Here we look at 7 films with (010) faces that contain oxygen. Their surface energy, electron affinity and band gap were calculated in GPAW 26.7.0 with LDA, and the table below shows the results.

\begin{tabular}{lrrrrr}
\hline
crystal & crystal structure & film & surface energy (J/m²) & electron affinity (eV) & band gap (eV) \\
\hline
SiGeN2O(010) & Cc & 11.2 Å & 2.08 & 4.426 & 2.4 \\
ScInCu2O4(010) & C2/m & 8.1 Å & 1.19 & 3.826 & 0.8 \\
Ta2O5(010) & Cmmm & 19.4 Å & 0.93 & 5.046 & 0.9 \\
AlInCu2O4(010) & C2/m & 7.5 Å & 1.13 & 4.527 & 0.3 \\
SiO2(010) & Cc & 12.8 Å & 1.93 & 4.835 & 1.8 \\
HfTiO4(010) & Pc & 14.7 Å & 1.45 & 5.005 & 2.6 \\
SnSiO4(010) & Cmmm & 12.8 Å & 1.47 & 5.932 & 1.6 \\
\hline
\end{tabular}

Of all the crystals here, HfTiO4(010) has the largest band gap (2.6 eV), while AlInCu2O4(010) has the smallest (0.3 eV). There is a general tendency in the table for the band gap to increase as the surface energy increases. Contrary to this tendency, SiO2(010) has a higher surface energy than HfTiO4(010) (1.93 J/m² against 1.45 J/m²), while its band gap is smaller (1.8 eV against 2.6 eV). For the 3 crystals in the table that contain silicon, the band gap averages 1.9 eV. The other crystals have a mean band gap of 1.2 eV. With surface energies of 1.45 J/m² and 1.47 J/m², HfTiO4(010) and SnSiO4(010) are practically alike in this respect, but their band gaps of 2.6 eV and 1.6 eV are clearly apart.